## Summary: effective electron mass and effective hole mass of crystals that contain zirconium

For 16 crystals that contain zirconium I computed the effective electron mass and effective hole mass with PBE in VASP. The table gives the results.

<table>
<tr><th>crystal</th><th>structure</th><th>electron mass (mₑ)</th><th>hole mass (mₑ)</th></tr>
<tr><td>Zr2NiPtSn2</td><td>R3m</td><td>0.85</td><td>0.6</td></tr>
<tr><td>Zr3HfS8</td><td>I-42m</td><td>0.28</td><td>0.5</td></tr>
<tr><td>SrSc2ZrO6</td><td>R32</td><td>0.70</td><td>0.9</td></tr>
<tr><td>ZrTiPb2O6</td><td>P4/mmm</td><td>0.80</td><td>0.5</td></tr>
<tr><td>ZrSnPb2O6</td><td>Amm2</td><td>0.46</td><td>0.7</td></tr>
<tr><td>Zr3HfO8</td><td>R-3m</td><td>0.89</td><td>0.7</td></tr>
<tr><td>ZrHfGe2O8</td><td>P-4m2</td><td>0.25</td><td>1.6</td></tr>
<tr><td>ZrTiPb2O6</td><td>P4mm</td><td>0.92</td><td>0.6</td></tr>
<tr><td>Zr2Rh2BiSb</td><td>R3m</td><td>1.68</td><td>0.4</td></tr>
<tr><td>Ba3Zr2S7</td><td>I4/mmm</td><td>0.26</td><td>0.8</td></tr>
<tr><td>Mg4ZrN4</td><td>P-43m</td><td>0.40</td><td>1.3</td></tr>
<tr><td>Zr2HfSiO8</td><td>Cmmm</td><td>0.78</td><td>2.3</td></tr>
<tr><td>KZr2BiO6</td><td>C2/m</td><td>1.34</td><td>0.7</td></tr>
<tr><td>Zr3HfO8</td><td>Pmmm</td><td>0.86</td><td>2.1</td></tr>
<tr><td>ZrO2</td><td>C2/m</td><td>2.33</td><td>4.0</td></tr>
<tr><td>Zr2SnPbO6</td><td>Pmm2</td><td>0.36</td><td>0.6</td></tr>
</table>

ZrO2 has the largest effective hole mass in the table (4.0 mₑ), and Zr2Rh2BiSb has the smallest effective hole mass (0.4 mₑ). Across these crystals, the effective electron mass shows no clear dependence on the effective hole mass.

Whether every crystal here can be made is not something these calculations show. Some of them exist only on paper.